Table of Debye temperature and density for crystals of space group R3c

The table lists the Debye temperature and density of 7 crystals of space group R3c, calculated with MACE-MPA-0 in MACE 0.3.16.

| crystal | elastic Debye temperature (K) | density (g/cm³) |
|---|---|---|
| ScAlO3 | 780.6 | 3.975 |
| AlInC3N6 | 530.3 | 3.139 |
| ScInO3 | 516.6 | 5.466 |
| NaBiO3 | 351.7 | 6.732 |
| ScGaO3 | 585.0 | 4.931 |
| ScFeO3 | 591.3 | 4.365 |
| MgHfO3 | 517.3 | 7.148 |

A higher Debye temperature mostly goes with a lower density, though not in every case. ScFeO3 runs against this trend: its Debye temperature is higher than that of AlInC3N6 (591.3 K against 530.3 K), yet its density is higher (4.365 g/cm³ against 3.139 g/cm³). ScInO3 and MgHfO3 have nearly the same Debye temperature, 516.6 K and 517.3 K, but their density differs clearly, 5.466 g/cm³ against 7.148 g/cm³. In the series ScAlO3 3.975 g/cm³, ScGaO3 4.931 g/cm³, ScInO3 5.466 g/cm³, one element moves down its group, and the density increases with every step. Of all entries, MgHfO3 has the highest density, at 7.148 g/cm³, and AlInC3N6 the lowest density, at 3.139 g/cm³.